Crystals of space group P4_2nm: maximum atomic spin moment and band gap on the k-point mesh

Here we compare maximum atomic spin moment and band gap on the k-point mesh for 17 crystals of space group P4_2nm. The values come from calculations with r2SCAN, run in VASP. Each crystal structure was first relaxed with PBE+U, then used in these calculations. A gap below 0.1 eV counts as zero. The calculations do not give the mean atomic mass. It follows directly from the formula.

| crystal | mean atomic mass (u) | max. spin moment of an atom (μB) | gap on the k-point mesh (eV) |
|---|---|---|---|
| LiMnRhF6 | 30.98 | 4.6 | 1.68 |
| MnNiCuF6 | 32.35 | 4.5 | 0.14 |
| NaFePdF6 | 33.25 | 4.2 | 2.03 |
| FeCoAgF6 | 37.40 | 4.2 | 0.76 |
| VFeSnO6 | 35.72 | 4.1 | 0.80 |
| VFeReO6 | 43.22 | 3.9 | 0.00 |
| MgCrHgF6 | 43.43 | 3.7 | 0.00 |
| NaZnCoF6 | 29.03 | 3.2 | 1.17 |
| MnCoSbO6 | 36.85 | 3.0 | 0.57 |
| CrCoSbO6 | 36.52 | 3.0 | 0.00 |
| NaCrCoF6 | 27.55 | 2.9 | 1.97 |
| Na2Zn2Co4O7 | 34.96 | 2.5 | 0.32 |
| NaVZnF6 | 28.14 | 1.9 | 1.11 |
| VTlCdF6 | 53.52 | 1.9 | 1.11 |
| V2SbO6 | 35.52 | 1.7 | 0.00 |
| NbVInO6 | 39.41 | 1.0 | 0.61 |
| VAgF6 | 34.10 | 0.0 | 1.21 |

Maximum atomic spin moment and mean atomic mass do not follow each other in any clear way in this set. Compare the two ends. LiMnRhF6 shows the largest maximum atomic spin moment, 4.6 μB. VAgF6 shows the smallest maximum atomic spin moment, 0.0 μB.